Worked example with crystals of three elements and their density, formation energy and mean nearest-neighbour distance

For this exercise we took 13 crystals of three elements and calculated their density, formation energy and mean nearest-neighbour distance with PET-MAD-S 1.6, using UPET. The results are in the table. We did not calculate the mean atomic mass. It came straight from the formula of each crystal.

| crystal | structure | mean atomic mass (u) | density (g/cm³) | formation energy (eV/atom) | mean nearest-neighbour distance (Å) |
|---|---|---|---|---|---|
| HfTaC2 | R-3m | 95.87 | 13.583 | -0.95 | 2.2580 |
| W3Mo2N5 | P-6m2 | 81.35 | 13.352 | -0.30 | 2.1626 |
| Ta2NbC3 | C2/m | 81.81 | 12.163 | -0.72 | 2.2215 |
| Hg3NF3 | Pm-3m | 96.11 | 9.987 | -0.64 | 2.4092 |
| ZrTaGe2 | Immm | 104.36 | 9.699 | -0.33 | 2.6798 |
| LaInRh | P-62m | 118.88 | 8.543 | -0.82 | 2.9203 |
| In2PN | P4/mmm | 68.66 | 6.777 | 0.30 | 2.5379 |
| Sn4Se3S | P4/mmm | 92.98 | 5.770 | -0.41 | 2.9610 |
| Rb2Pd3Te4 | Fddd | 111.18 | 5.738 | -0.73 | 2.9177 |
| ZrHgS3 | R-3c | 77.60 | 5.675 | -1.11 | 2.4982 |
| GaIn4Sb5 | R3m | 113.78 | 5.592 | -0.23 | 2.7765 |
| Ti2SeS | P-6m2 | 51.69 | 5.365 | -1.42 | 2.5098 |
| Al2TeSe | P4/mmm | 65.13 | 5.164 | 0.08 | 2.9554 |

Of all the crystals, In2PN had the highest formation energy (0.30 eV/atom), while Ti2SeS had the lowest (-1.42 eV/atom). In this set of crystals, the mean nearest-neighbour distance told us little about the formation energy. We saw no clear pattern between them. The 3 crystals that contain sulfur had a mean formation energy of -0.98 eV/atom. For the other crystals the mean was -0.43 eV/atom.